# Computed values: volume per atom, formation energy and density of crystals that contain lanthanum

MACE was used with MACE-MPA-0+D3(BJ) to calculate the volume per atom, formation energy and density of 15 crystals that contain lanthanum. The table gives the results. The mean atomic mass comes from the formula alone. No calculation is needed for it.

```
crystal	volume per atom (Å³)	formation energy (eV/atom)	density (g/cm³)	mean atomic mass (u)
Cs2LiLaCl6 (Fm-3m)	30.32	-2.39	3.42	62.44
La2Si3O9 (P6_3/m)	14.39	-3.33	4.17	36.15
LaYSc2O6 (P-3m1)	14.27	-3.72	4.81	41.37
LaAlTe3 (P3m1)	34.66	-0.82	5.26	109.74
La2YCu3O6 (C2/m)	17.15	-2.46	5.27	54.45
K2LaLuTe4 (C2/m)	35.31	-1.41	5.30	112.81
LaYO3 (P3m1)	14.93	-3.69	6.13	55.16
La3NbO7 (Cmcm)	14.89	-3.51	6.30	56.51
La2ScInO6 (P2_1/c)	13.71	-3.28	6.46	53.36
LaZrNO2 (I2_12_12_1)	14.18	-2.95	6.47	55.23
La2TiBiO6 (R3)	16.01	-2.95	6.54	63.07
La2AsN (Imma)	23.21	-1.29	6.56	91.69
La2Ag2Ge3O10 (I4/mmm)	12.24	-2.10	6.95	51.26
LaGaO3 (R-3c)	11.89	-2.95	7.17	51.33
LaLu5ScAlO12 (Cm)	13.03	-3.73	8.14	63.88
```

Crystals with a larger volume per atom mostly have a higher mean atomic mass as well. La2YCu3O6 and LaLu5ScAlO12 break the tendency. With 17.15 Å³, the volume per atom of La2YCu3O6 is larger than the 13.03 Å³ of LaLu5ScAlO12. Its mean atomic mass, 54.45 u, is lower than the 63.88 u of LaLu5ScAlO12. The mean volume per atom is 14.24 Å³ for the 11 crystals that contain oxygen. It is 30.88 Å³ for the remaining ones.

Some of these crystals exist only on paper. Calculations of this kind do not show which can be made.